Below are 8 crystals that contain phosphorus. For each, the table gives effective electron mass, effective hole mass and band gap, calculated with HISS in the unnamed code. Structure relaxation was done separately, with HSE06.

| crystal | electron mass (mₑ) | hole mass (mₑ) | band gap (eV) |
|---|---|---|---|
| Al6Ag2AsP3Te4 (Fmm2) | 0.39 | 0.6 | 1.545 |
| In4AsP3 (P3m1) | 0.08 | 0.2 | 1.407 |
| Al3AgAsPTe2 (I2_12_12_1) | 0.38 | 0.6 | 1.610 |
| Al3AgP2Te2 (P-4m2) | 0.40 | 0.6 | 1.487 |
| ZnAlPS (R3m) | 0.35 | 0.4 | 3.373 |
| Al6Ag2As3PTe4 (Fmm2) | 0.38 | 0.6 | 1.715 |
| Cd2SiSnP4 (I-4) | 0.20 | 0.4 | 2.393 |
| Al2Ga3SbP4 (R3m) | 0.35 | 0.2 | 0.871 |

Compare the two ends. Al3AgP2Te2 shows the largest effective electron mass, 0.40 mₑ. In4AsP3 shows the smallest effective electron mass, 0.08 mₑ. Effective electron mass and effective hole mass tend to move together. Where the effective electron mass is larger, the effective hole mass is mostly larger. Al2Ga3SbP4 goes against this. Its effective electron mass is larger than that of Cd2SiSnP4, 0.35 mₑ against 0.20 mₑ. Yet its effective hole mass is smaller: 0.2 mₑ against 0.4 mₑ. Group the crystals by whether they contain tellurium. There are 4 that do, with a mean effective electron mass of 0.39 mₑ. The others have a mean of 0.24 mₑ.